I used GPAW with LDA to calculate the band gaps of 10 crystals of three elements, and the table lists the results. The geometry of each crystal comes from a prior relaxation with r2SCAN. The mean atomic mass is fixed by the formula of each crystal and is therefore not a calculated result.

```
crystal   structure  mean atomic mass (u)  band gap (eV)
Ba4Ta2O9     P6_3/m                 70.35           3.90
Zn3CdS4        Pmm2                 54.60           1.47
TiSi2C3        P3m1                 23.34           1.19
YInN2          C2/m                 57.94           1.20
Ta2NbSi6       C222                 69.26           0.00
In2SbN          R3m                 91.35           0.00
Al2AgAu          Pm                 89.70           0.00
TaVSi        P4/nmm                 86.66           0.00
GeSb2Se4      I-4m2                 90.29           0.00
ZnPt3O6        Cmmm                 74.66           0.30
```

Although the mean atomic mass is almost equal for Ba4Ta2O9 (70.35 u) and Ta2NbSi6 (69.26 u), the band gap is 3.90 eV for Ba4Ta2O9 and 0.00 eV for Ta2NbSi6. The table shows a general trend of smaller band gaps in crystals with higher mean atomic masses. The tendency does not hold for Ba4Ta2O9 and TiSi2C3. The mean atomic mass is 70.35 u for Ba4Ta2O9 and 23.34 u for TiSi2C3, so it is higher for Ba4Ta2O9, whereas the band gap of Ba4Ta2O9 (3.90 eV) is larger than that of TiSi2C3 (1.19 eV).